## Volume per atom and density across crystals of two elements

Take 18 crystals of two elements. Their volume per atom and density were worked out with PBEsol in the unnamed plane-wave code, and that is what the table shows. The mean atomic mass column is different from the others, since it comes straight from the formula rather than from any calculation.

| crystal | structure | volume per atom (Å³) | mean atomic mass (u) | density (g/cm³) |
|---|---|---|---|---|
| SiO2 | P6_322 | 15.89 | 20.0 | 2.09 |
| WTe | rock salt | 21.55 | 155.7 | 12.00 |
| SiO2 | Ibam | 13.09 | 20.0 | 2.54 |
| CoAs3 | Im-3 | 16.92 | 70.9 | 6.96 |
| CoCl3 | ReO3 type | 23.71 | 41.3 | 2.89 |
| PbF2 | anatase | 23.17 | 81.7 | 5.86 |
| CuF2 | P4/mmm | 15.69 | 33.8 | 3.58 |
| Ti3O4 | Amm2 | 9.96 | 29.7 | 4.95 |
| Bi2Se3 | R-3m | 28.09 | 131.0 | 7.74 |
| P3N5 | C2/c | 12.42 | 20.4 | 2.72 |
| Zr3N4 | R-3m | 12.04 | 47.1 | 6.50 |
| TiSi | Pm | 14.50 | 38.0 | 4.35 |
| CaBe | P4/mmm | 21.09 | 24.5 | 1.93 |
| TaSi2 | P3_212 | 14.30 | 79.0 | 9.18 |
| Ti5Si | R32 | 15.70 | 44.6 | 4.71 |
| SiGe3 | Cm | 22.03 | 61.5 | 4.64 |
| Ta5Si3 | I4/mcm | 15.61 | 123.6 | 13.15 |
| ZrSi | rock salt | 19.06 | 59.7 | 5.20 |

There is a tendency here: where the mean atomic mass is higher, the density is usually higher too. Compare CoCl3 with Ti3O4. The mean atomic mass is higher for CoCl3 (41.3 u against 29.7 u), but the density of CoCl3 is lower (2.89 g/cm³ against 4.95 g/cm³). You might expect the heavier atoms of CoCl3 to make it the denser of the two, but each atom there occupies 23.71 Å³, compared with 9.96 Å³ in Ti3O4, and that is why CoCl3 comes out less dense. Comparing PbF2 with CoAs3 gives another case that breaks the pattern, since PbF2 has the higher mean atomic mass, 81.7 u compared with 70.9 u, and yet its density of 5.86 g/cm³ is lower than the 6.96 g/cm³ of CoAs3. What makes PbF2 less dense than CoAs3, despite its heavier atoms, is how much space each atom takes, which is 23.17 Å³ as opposed to 16.92 Å³. The mean density is 3.19 g/cm³ for the 3 crystals that contain oxygen and 6.09 g/cm³ for all the rest.